## Arsenic vacancies and their defect formation energy and maximum shift of a host atom

VASP was used with r2SCAN for all entries. The table holds defect formation energy and maximum shift of a host atom. It covers 14 arsenic vacancies.

| crystal | crystal structure | defect | defect formation energy (eV) | max. shift of a host atom (Å) |
|---|---|---|---|---|
| Al4SbAs2P | P3m1 | As vacancy (site 1 of 2), cell of 31 atoms | 4.2 | 1.0 |
| Sb2AsS2 | C2/m | As vacancy, cell of 29 atoms | 1.6 | 1.0 |
| Ga2InAsP2 | Cm | As vacancy, cell of 35 atoms | 3.6 | 0.7 |
| Ga6SbAs5 | Cm | As vacancy (site 5 of 5), cell of 23 atoms | 3.3 | 0.6 |
| AlInAs2 | R3m | As vacancy (next to 1 Al and 3 In), cell of 27 atoms | 2.8 | 0.5 |
| GaInAs2 | P3m1 | As vacancy (next to 1 Ga and 3 In), cell of 35 atoms | 2.1 | 0.5 |
| AlGa5As2N4 | P3m1 | As vacancy (next to 3 Al and 1 Ga), cell of 35 atoms | -0.3 | 0.5 |
| Al7As6P | R3m | As vacancy (site 6 of 6), cell of 41 atoms | 4.6 | 0.4 |
| Al3In3SbAs5 | P3m1 | As vacancy (site 3 of 5), cell of 35 atoms | 3.0 | 0.4 |
| Ga5As4P | R3m | As vacancy (site 1 of 4), cell of 29 atoms | 3.7 | 0.3 |
| Ti4As3 | I-43d | As vacancy, cell of 27 atoms | 2.9 | 0.1 |
| NiAs | NiAs type | As vacancy, cell of 31 atoms | 0.8 | 0.1 |
| BAs | zinc blende | As vacancy, cell of 31 atoms | 5.9 | 0.1 |
| Ag3As | P6_3/mmc | As vacancy, cell of 23 atoms | 0.8 | 0.1 |

The top value of the defect formation energy belongs to the As vacancy in BAs: 5.9 eV. The bottom value belongs to the As vacancy in AlGa5As2N4: -0.3 eV. In this set, the maximum shift of a host atom does not follow the defect formation energy in any clear way.

All defects here carry no charge. Atoms are exchanged with the pure elements.